The following values of elastic constant C13 and Poisson's ratio were obtained from PBEsol calculations in the unnamed plane-wave code for 8 crystals of space group P-6m2.

```
crystal    C13 (GPa)  Poisson's ratio
LaAlGa            41            0.201
In2Ni3Sn          69            0.296
TaNb4C2N3        132            0.249
TiTaCo6          150            0.291
HfVN2            164            0.276
CuIr3            194            0.311
Pt3Ru3W2         212            0.295
HfMo3N4          225            0.322
```

The Poisson's ratio is highest for HfMo3N4, at 0.322, and lowest for LaAlGa, at 0.201. In most cases, the crystals with a higher Poisson's ratio are also those with a higher elastic constant C13. The tendency does not hold for every pair. For In2Ni3Sn, the Poisson's ratio is higher than for HfVN2 (0.296 and 0.276), but the elastic constant C13 is lower (69 GPa and 164 GPa). Although the Poisson's ratio of In2Ni3Sn (0.296) is close to that of Pt3Ru3W2 (0.295), their elastic constant C13 differs clearly: 69 GPa against 212 GPa.